## Calculated values of shear modulus, bulk modulus and longitudinal speed of sound for crystals of space group Cm that contain nitrogen

This table gives the shear modulus, bulk modulus and longitudinal speed of sound of 13 crystals of space group Cm that contain nitrogen. All values were calculated with GFN1-xTB using tblite 0.8.0.

```
crystal       shear modulus (GPa)  bulk modulus (GPa)  longitudinal speed of sound (km/s)
HfTi5C3N3                   119.8               229.0                                7.45
B3AsPN                      115.4               206.7                                9.41
AlB3P2N2                     94.2               163.2                                9.88
GaB3P2N2                     79.8               158.1                                8.43
AlB3PN3                      69.9               152.2                                9.59
ScGa5N6                      40.3               102.6                                5.40
Al4Ga4P7N                    37.7                70.1                                6.24
ScGa4InN6                    36.1                98.7                                5.06
Al4Ga4As5PN2                 34.5                64.1                                5.02
AlGa6As5N2                   33.0                62.9                                4.61
Al6GaAs6N                    29.5                66.2                                5.07
Al4In4P7N                    29.0                68.2                                5.40
GaIn3AsN3                    14.4                65.5                                3.72
```

The lowest bulk modulus in this set is that of AlGa6As5N2 (62.9 GPa), and the highest is that of HfTi5C3N3 (229.0 GPa). There is a general tendency for the bulk modulus to be higher when the shear modulus is higher. This does not hold for Al4Ga4As5PN2 and Al4In4P7N. Although the shear modulus of Al4Ga4As5PN2 is higher (34.5 GPa compared with 29.0 GPa), its bulk modulus of 64.1 GPa is lower than the 68.2 GPa of Al4In4P7N. The 4 crystals that contain boron have a mean bulk modulus of 170.0 GPa, compared with 91.9 GPa for the others.